**Calculated density of states near the Fermi level and volume per atom of crystals that contain ruthenium**

The table that follows gathers 7 crystals that contain ruthenium together with their density of states near the Fermi level and volume per atom. The values are not measured but calculated, with RPBE as implemented in GPAW.

```
crystal  structure  DOS within 0.2 eV of the Fermi level (states/eV per atom)  volume per atom (Å³)
AlRu     CsCl type                                                      0.841                  13.8
NbAlRu2    Heusler                                                      0.071                  15.0
RuSi2     fluorite                                                      0.789                  15.6
NbPtRu2    Heusler                                                      1.421                  15.6
TaRu     CsCl type                                                      1.582                  16.2
YRu2Si2     I4/mmm                                                      0.526                  17.1
HfRu     CsCl type                                                      0.235                  17.4
```

No crystal in the table exceeds HfRu in volume per atom (17.4 Å³), and none falls below AlRu (13.8 Å³). For these crystals, volume per atom and density of states near the Fermi level seem to vary independently of one another.